Films with (11-20) faces: mean nearest-neighbour distance and surface energy

This table presents the mean nearest-neighbour distance and surface energy of 10 films with (11-20) faces. The values were computed with PET-OMat-S+D3(BJ) using UPET 0.3.1.

```
crystal            crystal structure   film  mean nearest-neighbour distance (Å)  surface energy (J/m²)
Zn2HgTe3(11-20)                 P3m1  4.4 Å                               2.6243                   0.31
CdTe(11-20)                 wurtzite  7.0 Å                               2.7937                   0.34
ZnBe3Te2S2(11-20)                R3m  9.6 Å                               2.2048                   0.57
AlTlAsP(11-20)                  P3m1  6.2 Å                               2.4498                   0.62
Ga4InSbAs4(11-20)                R3m  8.3 Å                               2.4956                   0.68
CaBe2As2(11-20)                P-3m1  3.9 Å                               2.3530                   0.88
Al5As2P3(11-20)                  R3m  5.9 Å                               2.3690                   1.09
NaCoO2(11-20)                   R-3m  5.8 Å                               1.9736                   1.54
GaInN2(11-20)                    R3m  6.8 Å                               1.9551                   1.61
Al2GaN3(11-20)                  P3m1  6.2 Å                               1.8398                   2.50
```

The surface energy is highest for Al2GaN3(11-20), with 2.50 J/m², and lowest for Zn2HgTe3(11-20), with 0.31 J/m². A higher surface energy is usually accompanied by a smaller mean nearest-neighbour distance in this table. Not every crystal fits. Ga4InSbAs4(11-20) has a higher surface energy than ZnBe3Te2S2(11-20) (0.68 J/m² against 0.57 J/m²), but a larger mean nearest-neighbour distance (2.4956 Å against 2.2048 Å). The 3 crystals that contain tellurium have a mean surface energy of 0.41 J/m², compared with 1.27 J/m² for the others.